**Crystals that contain oxygen: band gaps**

For 10 crystals that contain oxygen, the table gives the band gaps that VASP yields at the G0W0@PBE level. A relaxation with PBEsol precedes these calculations and fixes the structures. The formula alone fixes the mean atomic mass, so the calculations do not affect it.

| crystal | structure | band gap (eV) | mean atomic mass (u) |
|---|---|---|---|
| LiRhO2 | R-3m | 2.6 | 35.5 |
| BaNaSrClO6 | F-43m | 3.3 | 37.9 |
| Y2SeO2 | I4/mmm | 3.4 | 57.8 |
| LiInO2 | R-3m | 3.9 | 38.4 |
| TeO2 | P4_12_12 | 3.9 | 53.2 |
| Sr2ZrTiO6 | P4/m | 3.9 | 41.0 |
| Zr2HfTiO8 | P-1 | 4.1 | 44.7 |
| HfTiO4 | Pnc2 | 5.0 | 48.4 |
| BaSrHf2O6 | Cmmm | 5.2 | 67.8 |
| Mg3ZnO4 | Cmmm | 5.6 | 25.3 |

The band gap does not follow the mean atomic mass in any clear way here. Averaged over the 3 crystals that contain hafnium, the band gap comes to 4.8 eV, against 3.8 eV for the rest.